The table lists the band gap, mean nearest-neighbour distance and density of 6 crystals of space group P422. All values were calculated with PBEsol in GPAW.

| crystal | band gap (eV) | mean nearest-neighbour distance (Å) | density (g/cm³) |
|---|---|---|---|
| Nb8Ni2SiSn | 0.0 | 2.550 | 8.480 |
| ZrHfSn2O8 | 3.0 | 2.031 | 7.910 |
| TaNbTe8 | 0.0 | 2.861 | 7.570 |
| ZrHfGe2O8 | 3.6 | 1.869 | 7.347 |
| ZrHfV2O8 | 0.0 | 1.886 | 6.745 |
| ZrHfSi2O8 | 3.5 | 1.764 | 6.514 |

Most crystals with a larger band gap have a smaller mean nearest-neighbour distance. The rule is not strict. The tendency fails for ZrHfSn2O8 and ZrHfV2O8. Of the two, ZrHfSn2O8 has the larger band gap, with 3.0 eV against 0.0 eV. But the mean nearest-neighbour distance of ZrHfSn2O8 is larger: 2.031 Å against 1.886 Å. Along ZrHfSi2O8 3.5 eV, ZrHfGe2O8 3.6 eV, ZrHfSn2O8 3.0 eV, one element is replaced by the next one down its group. The band gap follows no steady direction.